**Computed work function and density of states near the Fermi level of films with (001) faces**

The following values are calculated, not measured: work function and density of states near the Fermi level for 16 films with (001) faces, obtained with PBEsol in SIESTA 5.4.2. These values refer to structures relaxed beforehand with PBE.

```
crystal,crystal structure,film,work function (eV),DOS within 0.2 eV of the Fermi level (states/eV per atom)
BaNi2As2(001),C2/m,7.9 Å,3.957,0.5
MnGe(001),P2_13,4.8 Å,4.592,0.7
GaW4S8(001),F-43m,14.7 Å,4.641,0.5
AlCu5(001),P2/m,19.0 Å,4.940,0.3
ScBN2(001),C2/m,4.9 Å,4.667,0.1
NiGe(001),Pnma,11.7 Å,4.341,0.5
Co2Ni2AuPt(001),–,"13 Å, Au at the surface",4.937,1.3
SrCaSi2(001),–,"8 Å, Sr at the surface",2.296,0.5
Ni(001),fcc,3.5 Å,4.941,1.8
HfTaAlC3(001),–,"10 Å, Al at the surface",5.107,0.5
Mn3Ni2O5(001),–,"11 Å, Ni at the surface",4.349,0.8
Ti2N(001),rutile,7.6 Å,2.643,0.9
W(001),bcc,11.1 Å,3.657,0.8
WP(001),Pnma,12.5 Å,4.883,0.5
Ge3Sn4(001),C2/m,6.2 Å,4.072,0.3
Ni3Pd2(001),Immm,6.8 Å,4.517,1.8
```

I see no clear relation between the work function and the density of states near the Fermi level in this table. At the upper end of the work function values is HfTaAlC3(001) with 5.107 eV. At the lower end is SrCaSi2(001) with 2.296 eV.